**Table of maximum shift of a host atom and gap between filled and empty levels for point defects in crystals that contain oxygen**

Calculations with r2SCAN in VASP gave the maximum shift of a host atom and gap between filled and empty levels of the 9 point defects in crystals that contain oxygen shown below.

| crystal | crystal structure | defect | max. shift of a host atom (Å) | gap between filled and empty levels (eV) |
|---|---|---|---|---|
| Ba2ScTaO6 | P4/mmm | Ta interstitial, cell of 31 atoms | 2.885 | 0.00 |
| Ba2ZrSnO6 | P4/mmm | Ba interstitial, cell of 31 atoms | 0.603 | 0.00 |
| CdO | wurtzite | Cu interstitial, cell of 37 atoms | 1.088 | 0.00 |
| ZnAlGaO4 | Imma | Al vacancy, cell of 27 atoms | 0.253 | 0.00 |
| YInO3 | R32 | In vacancy, cell of 29 atoms | 0.410 | 0.00 |
| HfO2 | P4_2/nmc | Hf interstitial, cell of 25 atoms | 0.282 | 1.23 |
| MgZn5O6 | P3m1 | Mg-on-Zn antisite (site 5 of 5), cell of 36 atoms | 0.021 | 1.58 |
| HfTiO4 | Pmc2_1 | Ti-on-Hf antisite, cell of 24 atoms | 0.304 | 3.11 |
| SiGeO4 | Pnc2 | Si-on-Ge antisite, cell of 24 atoms | 0.081 | 4.27 |

The maximum shift of a host atom ranges from 0.021 Å for the Mg-on-Zn antisite in MgZn5O6 to 2.885 Å for the Ta interstitial in Ba2ScTaO6. Crystals with a larger gap between filled and empty levels tend to have a smaller maximum shift of a host atom. The Ti-on-Hf antisite in HfTiO4 and the Al vacancy in ZnAlGaO4 depart from this. The Ti-on-Hf antisite in HfTiO4 has the larger gap between filled and empty levels (3.11 eV against 0.00 eV), yet its maximum shift of a host atom is larger (0.304 Å against 0.253 Å).